We ran SevenNet-0 calculations in SevenNet for 8 crystals that contain oxygen and report their transverse speeds of sound in the following table. No calculation was needed for the mean atomic mass, which is given by the formula.

| crystal | structure | mean atomic mass (u) | transverse speed of sound (km/s) |
|---|---|---|---|
| YCrO3 | R3c | 38 | 3.451 |
| Ba2CaHf3O9 | P-3m1 | 66 | 3.426 |
| V3MoO8 | Cm | 31 | 2.759 |
| LiFeSnO4 | I-4m2 | 35 | 2.675 |
| PbSbAsO6 | P312 | 56 | 2.534 |
| ZnCdGeSnO6 | R3 | 47 | 2.514 |
| ZnCdO2 | R-3m | 52 | 2.170 |
| LiGa2AgO4 | P3m1 | 40 | 2.107 |

At the top of the range in transverse speed of sound sits YCrO3 with 3.451 km/s, and at the bottom LiGa2AgO4 with 2.107 km/s. In this table, the mean atomic mass and the transverse speed of sound show no clear relation.